## The volumes per atom of crystals of space group Imma

The table summarizes PET-OMat-S results from UPET for the volumes per atom of 14 crystals of space group Imma. Only the mean atomic mass is not computed here. It is fixed by the formula of each crystal.

```
crystal,volume per atom (Å³),mean atomic mass (u)
CoCu,11.338,61.24
Si4Ge,20.983,36.99
TiCoCu,12.864,56.78
LuFePt,16.771,141.97
NbCrMo,15.653,80.28
FeNiB2,7.939,34.04
W2Si3Ge,14.089,87.43
Li2PtP2O7,13.035,31.91
TaRu,16.157,141.01
WMoN,12.296,97.93
MgZnNi,14.605,49.46
SiO2,18.957,20.03
SiGe4,23.113,63.72
HfNbN2,11.354,74.85
```

We find no consistent pattern linking the mean atomic mass to the volume per atom in this table. Among these crystals, SiGe4 has the largest volume per atom at 23.113 Å³, while FeNiB2 has the smallest at 7.939 Å³. Splitting the table helps here: the 4 crystals that contain silicon average 19.285 Å³ in volume per atom, the remaining ones 13.201 Å³.